In the following table, 8 crystals of space group P-3m1 are compared by their band gaps, as calculated with HSE06@PBE in GPAW. The calculations start from structures previously relaxed with PBEsol. The mean atomic mass is not a calculated result but follows directly from the chemical formula.

```
crystal   mean atomic mass (u)  band gap (eV)
AlIn2F9                     36          6.889
SrZn2N2                     49          1.784
BaMg2P2                     50          1.824
SrZn2P2                     56          1.505
BaMg2As2                    67          1.707
SrZn2As2                    74          1.087
Hf2SN2                      83          1.858
Cs2NaI3                    112          4.589
```

The mean atomic mass and the band gap of these crystals show no evident connection. Values of the band gap extend from 6.889 eV in the case of AlIn2F9 to 1.087 eV in the case of SrZn2As2. Averaged over the 3 crystals that contain zinc, the band gap is 1.459 eV. The remaining crystals give a mean of 3.373 eV.